### Calculated density of states near the Fermi level and density of elemental crystals

For 7 elemental crystals, the density of states near the Fermi level and density were calculated with vdW-DF2, using SIESTA. The table collects the results.

```
crystal   DOS within 0.2 eV of the Fermi level (states/eV per atom)  density (g/cm³)
Mg (hcp)                                                       0.39              1.8
Mg (bcc)                                                       0.42              1.8
Na (bcc)                                                       0.42              1.1
Li (hcp)                                                       0.49              0.6
Sr (bcc)                                                       0.81              2.9
Ti (hcp)                                                       1.16              4.4
Sc (hcp)                                                       2.09              3.0
```

Of all entries, Ti shows the highest density and Li the lowest density. There is a tendency for the density of states near the Fermi level to be higher in crystals whose density is higher. Mg (hcp) and Li go against the tendency. With 1.8 g/cm³ against 0.6 g/cm³, the density of Mg (hcp) is higher, while its density of states near the Fermi level, 0.39 states/eV per atom, is lower than that of Li, 0.49 states/eV per atom.